This table contains 12 crystals of space group P6/mmm. Their density and volume per atom were computed with SevenNet-0 in SevenNet.

```
crystal  density (g/cm³)  volume per atom (Å³)
BaPt5               15.4                19.962
Zn2Bi                8.4                22.359
YbPt5               17.3                18.378
VB2                  5.1                 7.863
Sn                   6.9                28.759
Sb                   7.0                28.981
CaPd5                8.5                18.559
TaB2                12.1                 9.258
NbB2                 6.8                 9.358
FeGe                 7.4                14.413
GdCu5                8.7                15.129
ScB2                 3.7                10.081
```

Among the crystals listed, Sb has the largest volume per atom, at 28.981 Å³, and VB2 the smallest, at 7.863 Å³. In the present data, the density and the volume per atom are not related in any evident way.

Density is defined here as mean atomic mass over volume per atom. A factor of 1.6605 converts the ratio from u per Å³ to g/cm³. Crystals that contain boron, 4 in number, average 9.140 Å³ in volume per atom, while the remaining crystals average 20.817 Å³. No steady trend in the volume per atom is seen along the series VB2 7.863 Å³, NbB2 9.358 Å³, TaB2 9.258 Å³, in which a single element moves down its group. Although the density is almost equal for Sn (6.9 g/cm³) and NbB2 (6.8 g/cm³), the volume per atom differs markedly, being 28.759 Å³ and 9.358 Å³ respectively.